**Table of density of states near the Fermi level, net spin moment per atom and surface energy for films with (110) faces that contain gold**

We calculated the density of states near the Fermi level, net spin moment per atom and surface energy of 8 films with (110) faces that contain gold with PBEsol in VASP 6.6.1, and the table summarizes the results.

| crystal | crystal structure | film | DOS within 0.2 eV of the Fermi level (states/eV per atom) | net moment per atom (μB) | surface energy (J/m²) |
|---|---|---|---|---|---|
| MnAu4(110) | I4/m | 4.6 Å | 0.3 | 0.840 | 1.318 |
| MnAlAu2(110) | Heusler | 6.7 Å | 0.4 | 1.033 | 1.223 |
| MnZn2Au(110) | P4/mmm | 3.9 Å | 0.7 | 0.943 | 1.335 |
| Mn2AlAu(110) | Pmmm | 6.7 Å | 0.9 | 1.725 | 1.517 |
| VAu4(110) | I4/m | 4.5 Å | 0.9 | 0.449 | 1.339 |
| TiCu2Au(110) | P4/mmm | 4.5 Å | 1.0 | 0.100 | 1.473 |
| Fe2CoAu(110) | Pmmm | 8.5 Å | 1.0 | 1.789 | 1.867 |
| TiAu(110) | Pmma | 7.3 Å | 1.1 | 0.424 | 1.808 |

The surface energy and the density of states near the Fermi level tend to go together in this table: a higher surface energy usually comes with a higher density of states near the Fermi level. Compare MnAu4(110) with MnAlAu2(110). Although MnAu4(110) has the higher surface energy (1.318 J/m² versus 1.223 J/m²), its density of states near the Fermi level of 0.3 states/eV per atom is lower than the 0.4 states/eV per atom of MnAlAu2(110). If we separate out the 4 crystals that contain manganese, their mean density of states near the Fermi level comes to 0.6 states/eV per atom, against 1.0 states/eV per atom for the rest. The density of states near the Fermi level is highest for TiAu(110) (1.1 states/eV per atom) and lowest for MnAu4(110) (0.3 states/eV per atom).